The maximum gap near the Fermi level, change in volume per atom and distance to the site's neighbours in this table rest on calculations with PBEsol in the unnamed code and cover 15 indium-doped crystals.

| crystal | crystal structure | defect | max. gap near the Fermi level (eV) | change in volume (%) | mean distance to neighbours (Å) |
|---|---|---|---|---|---|
| BeAg2SnS4 | I-4 | In-doped, cell of 32 atoms | 0.9 | −0.144 | 2.4604 |
| Y2CdS4 | spinel | In-doped, cell of 28 atoms | 0.7 | 0.258 | 2.5540 |
| Zr3GeO8 | Cmmm | In-doped, cell of 48 atoms | 2.3 | 0.345 | 2.1613 |
| CdS | R3m | In-doped, −0.75% biaxial strain in the (111) plane, cell of 32 atoms | 0.9 | 0.768 | 2.5102 |
| MgCdSeS | P3m1 | In-doped, cell of 36 atoms | 1.4 | 1.063 | 2.6079 |
| Zn2Si2As3P | C2 | In-doped, cell of 48 atoms | 1.0 | 1.300 | 2.5551 |
| Al2Ga5Sb7 | Imm2 | In-doped, cell of 28 atoms | 0.3 | 1.373 | 2.7908 |
| Mg2ZnO3 | P-3m1 | In-doped, cell of 54 atoms | 2.8 | 2.459 | 2.1894 |
| Mg2SiO4 | spinel | In-doped, cell of 56 atoms | 3.6 | 2.487 | 2.2477 |
| Sc2Ge2O7 | C2/m | In-doped, cell of 33 atoms | 3.8 | 2.557 | 2.0214 |
| KMgScN2 | P-4m2 | In-doped, cell of 40 atoms | 1.3 | 2.712 | 2.1910 |
| ZnAg2SiO4 | Pc | In-doped, cell of 32 atoms | 0.3 | 2.923 | 2.0684 |
| MgMoO4 | C2/m | In-doped, cell of 24 atoms | 3.4 | 3.324 | 2.1502 |
| LaAlO3 | R-3c | In-doped, cell of 40 atoms | 4.2 | 3.826 | 2.0850 |
| YAl3B4O12 | R32 | In-doped, cell of 40 atoms | 4.3 | 4.965 | 1.9565 |

At 2.7908 Å, the distance to the site's neighbours of In-doped Al2Ga5Sb7 is the largest in the table. The smallest distance to the site's neighbours belongs to In-doped YAl3B4O12, with 1.9565 Å. A larger distance to the site's neighbours generally goes along with a smaller change in volume per atom in this table, although the trend is not strict. In-doped Al2Ga5Sb7 runs against this trend. Its distance to the site's neighbours is larger than that of In-doped BeAg2SnS4 (2.7908 Å against 2.4604 Å), yet its change in volume per atom is larger (1.373 % against −0.144 %).